Crystals of space group Cmmm compared by product of resistivity and mean free path, Drude plasma energy and maximum atomic spin moment

The table below lists the product of resistivity and mean free path, Drude plasma energy and maximum atomic spin moment of 14 crystals of space group Cmmm, calculated with PBEsol in VASP 6.6.1.

<table>
<tr><th>crystal</th><th>resistivity × mean free path (×10⁻¹⁶ Ω m²)</th><th>Drude plasma energy (eV)</th><th>max. spin moment of an atom (μB)</th></tr>
<tr><td>Ni3Pd</td><td>4.5</td><td>6.771</td><td>0.7</td></tr>
<tr><td>Co2NiPd</td><td>6.0</td><td>6.709</td><td>1.8</td></tr>
<tr><td>Co3Pd</td><td>5.6</td><td>6.631</td><td>1.7</td></tr>
<tr><td>Co2NiRh</td><td>5.2</td><td>6.477</td><td>1.6</td></tr>
<tr><td>Ni2PdPt</td><td>5.1</td><td>6.409</td><td>0.7</td></tr>
<tr><td>Co2NiPt</td><td>6.3</td><td>6.288</td><td>1.7</td></tr>
<tr><td>Ni3Pt</td><td>5.0</td><td>6.216</td><td>0.8</td></tr>
<tr><td>FeNi3</td><td>6.4</td><td>6.150</td><td>2.6</td></tr>
<tr><td>Fe2PdPt</td><td>8.2</td><td>6.100</td><td>2.9</td></tr>
<tr><td>Fe2NiPt</td><td>8.0</td><td>5.946</td><td>2.7</td></tr>
<tr><td>MnNi2Pt</td><td>7.7</td><td>5.635</td><td>3.5</td></tr>
<tr><td>Fe3Pd</td><td>7.9</td><td>5.615</td><td>2.7</td></tr>
<tr><td>Fe2CoPt</td><td>8.0</td><td>5.609</td><td>2.6</td></tr>
<tr><td>FeNi2Pt</td><td>7.3</td><td>5.581</td><td>2.9</td></tr>
</table>

The maximum atomic spin moment mostly rises along with the product of resistivity and mean free path. Fe2CoPt does not fit this tendency. Its product of resistivity and mean free path is larger than that of FeNi2Pt (8.0 ×10⁻¹⁶ Ω m² against 7.3 ×10⁻¹⁶ Ω m²), yet its maximum atomic spin moment is smaller (2.6 μB against 2.9 μB). The 6 crystals that contain iron have a mean product of resistivity and mean free path of 7.6 ×10⁻¹⁶ Ω m², the others one of 5.7 ×10⁻¹⁶ Ω m². Of all the crystals listed, Fe2PdPt comes out with the largest product of resistivity and mean free path (8.2 ×10⁻¹⁶ Ω m²), while Ni3Pd has the smallest (4.5 ×10⁻¹⁶ Ω m²).